### Results for the Poisson's ratio, volume per atom and longitudinal speed of sound of crystals of three elements

The table lists the Poisson's ratio, volume per atom and longitudinal speed of sound of 11 crystals of three elements, calculated with MACE-MPA-0 in MACE.

```
crystal,Poisson's ratio,volume per atom (Å³),longitudinal speed of sound (km/s)
Na2Sn5Bi (I4/mmm),0.35,27.195,2.936
Ba3AlO5 (I4/mcm),0.39,17.704,4.077
Ir4SiGe (R-3m),0.35,15.594,4.694
GaBP2 (P-4m2),0.28,15.577,6.558
CoRuMo2 (P4/mmm),0.33,13.991,6.057
LuTaO4 (Cmmm),0.30,12.950,5.724
V6FeGe (Pm-3),0.28,12.724,6.141
Sc2SiO5 (Cmc2_1),0.31,11.709,8.638
Ta4Al3C6 (P6_3/mmc),0.27,11.238,6.829
ZnSiN2 (P3m1),0.28,10.858,7.784
VMnB2 (Amm2),0.20,8.575,8.654
```

Among these crystals, the Poisson's ratio was highest for Ba3AlO5, with 0.39, and lowest for VMnB2, with 0.20. A larger volume per atom was, as a rule, accompanied by a higher Poisson's ratio. The comparison of GaBP2 with Sc2SiO5 ran counter to this: a volume per atom of 15.577 Å³ against 11.709 Å³ came with a Poisson's ratio of 0.28 against 0.31, so the Poisson's ratio of GaBP2 was lower.